The table lists the density, mean nearest-neighbour distance and Fermi velocity of 16 crystals that contain zinc, calculated with r2SCAN+rVV10 in VASP 6.6.1. The mean atomic mass is not a calculated result but follows from the formula.

| crystal | structure | density (g/cm³) | mean nearest-neighbour distance (Å) | mean atomic mass (u) | mean Fermi velocity (×10⁵ m/s) |
|---|---|---|---|---|---|
| ZnGeN2 | P-6m2 | 5.42 | 1.866 | 41.51 | 3.538 |
| ZnCu | CsCl type | 8.67 | 2.522 | 64.46 | 13.456 |
| ZnGeSe2 | P4mm | 5.19 | 2.547 | 73.99 | 5.507 |
| ZnNi3 | Cu3Au type | 9.16 | 2.492 | 60.36 | 3.396 |
| ZnCu | Fd-3m | 8.64 | 2.525 | 64.46 | 13.549 |
| ZnCu3 | Cu3Au type | 8.98 | 2.558 | 64.00 | 10.847 |
| Zn3Pd | P-6m2 | 8.81 | 2.630 | 75.64 | 8.319 |
| ZnAu3 | Cu3Au type | 16.48 | 2.859 | 164.07 | 10.584 |
| TaZn3 | Cu3Au type | 10.74 | 2.742 | 94.27 | 6.271 |
| ZnGa3 | Cu3Au type | 6.89 | 2.860 | 68.64 | 16.817 |
| ZnCuO2 | P4mm | 5.87 | 1.950 | 40.23 | 5.667 |
| ZnAg | Fd-3m | 9.25 | 2.723 | 86.62 | 14.765 |
| ZrZnCu2 | Heusler | 8.12 | 2.661 | 70.92 | 5.950 |
| ZnAu | CsCl type | 14.09 | 2.718 | 131.18 | 15.255 |
| ZnGeSe | P3m1 | 6.22 | 2.648 | 72.33 | 8.459 |
| ZnCd | Fd-3m | 8.11 | 2.870 | 88.89 | 15.965 |

ZnGa3 has the highest Fermi velocity in the table (16.817 ×10⁵ m/s). The lowest belongs to ZnNi3 (3.396 ×10⁵ m/s). In most cases, a crystal with a larger mean nearest-neighbour distance also has a higher Fermi velocity. Compared with ZnCu (Fd-3m), TaZn3 has the larger mean nearest-neighbour distance (2.742 Å against 2.525 Å) and still the lower Fermi velocity (6.271 ×10⁵ m/s against 13.549 ×10⁵ m/s). Averaged over the 3 crystals that contain germanium, the Fermi velocity is 5.835 ×10⁵ m/s, against 10.834 ×10⁵ m/s for the rest.